## Crystals that contain beryllium compared by band gaps

For 7 crystals that contain beryllium, the band gaps below were calculated with RPBE in GPAW. Structures: relaxed with PBE before the calculations reported here. The formula alone fixes the mean atomic mass, so it is not a result of the calculations.

| crystal | structure | mean atomic mass (u) | band gap (eV) |
|---|---|---|---|
| BeS | zinc blende | 20.5 | 4.133 |
| BeTe | zinc blende | 68.3 | 3.049 |
| ZnBeSe2 | P3m1 | 58.1 | 2.242 |
| YBe2N2Cl | P-6m2 | 28.4 | 0.939 |
| BeTe | rock salt | 68.3 | 0.000 |
| Be3AlBi2P | P-6m2 | 71.9 | 0.000 |
| BeTe | NiAs type | 68.3 | 0.000 |

Where the band gap is larger, the mean atomic mass tends to be lower. BeTe (zinc blende) breaks this tendency: its band gap is larger than that of YBe2N2Cl (3.049 eV against 0.939 eV), yet its mean atomic mass is higher (68.3 u against 28.4 u).